I ran r2SCAN calculations in VASP 6.6.1 for 10 films with (10-10) faces, and the table gives the resulting work function, density of states near the Fermi level, mean nearest-neighbour distance and surface energy.

| crystal | crystal structure | film | work function (eV) | DOS within 0.2 eV of the Fermi level (states/eV per atom) | mean nearest-neighbour distance (Å) | surface energy (J/m²) |
|---|---|---|---|---|---|---|
| HfAlNi(10-10) | P-62m | 5.9 Å | 3.962 | 0.755 | 2.5089 | 2.452 |
| Ta2C(10-10) | CdI2 type | 10.7 Å | 3.675 | 0.568 | 2.1551 | 3.848 |
| ZrVN2(10-10) | R-3m | 5.4 Å | 3.772 | 0.402 | 2.0161 | 2.148 |
| CaAs(10-10) | P-62m | 18.0 Å | 3.152 | 0.153 | 2.7852 | 0.964 |
| Al5Mo(10-10) | P6_322 | 12.7 Å | 4.104 | 0.309 | 2.6800 | 2.068 |
| Mg2Pb(10-10) | CdI2 type | 14.7 Å | 3.699 | 0.448 | 3.0860 | 0.535 |
| PtSn(10-10) | NiAs type | 3.6 Å | 4.511 | 0.502 | 2.6528 | 1.028 |
| MgZn2(10-10) | P6_3/mmc | 13.4 Å | 3.980 | 0.314 | 2.6855 | 0.886 |
| ZrAl2(10-10) | P6_3/mmc | 4.6 Å | 3.829 | 0.809 | 2.7232 | 1.773 |
| NbW2(10-10) | CdI2 type | 11.7 Å | 4.205 | 0.591 | 2.6548 | 3.512 |

I see no clear relation between the work function and the density of states near the Fermi level in this table. HfAlNi(10-10) and MgZn2(10-10) are practically equal in work function (3.962 eV, 3.980 eV) yet differ clearly in density of states near the Fermi level (0.755 states/eV per atom, 0.314 states/eV per atom).